# The basal-plane Drude plasma energy and mean nearest-neighbour distance of crystals of space group R-3m, as calculated

Here are 14 crystals of space group R-3m with their basal-plane Drude plasma energy and mean nearest-neighbour distance, calculated with PBE using VASP.

\begin{tabular}{lrr}
\hline
crystal & basal-plane Drude plasma energy (eV) & mean nearest-neighbour distance (Å) \\
\hline
Zn3In2 & 7.89 & 2.7340 \\
Al4Ni & 7.59 & 2.6179 \\
Al4Co & 7.00 & 2.5954 \\
Hf2CN & 6.88 & 2.2912 \\
In2Pd3 & 6.87 & 2.7334 \\
Al3Ni & 6.55 & 2.5538 \\
Co3Cu & 6.49 & 2.4725 \\
Zr2CN & 6.44 & 2.3241 \\
Li & 6.43 & 3.0555 \\
Ti2CN & 6.21 & 2.1426 \\
NiCu & 5.88 & 2.5152 \\
TaNbGe2 & 4.91 & 2.6283 \\
Bi & 2.36 & 3.1082 \\
HfTiSi2 & 2.25 & 2.5852 \\
\hline
\end{tabular}

The mean nearest-neighbour distance and the basal-plane Drude plasma energy don't seem to be related in any clear way here.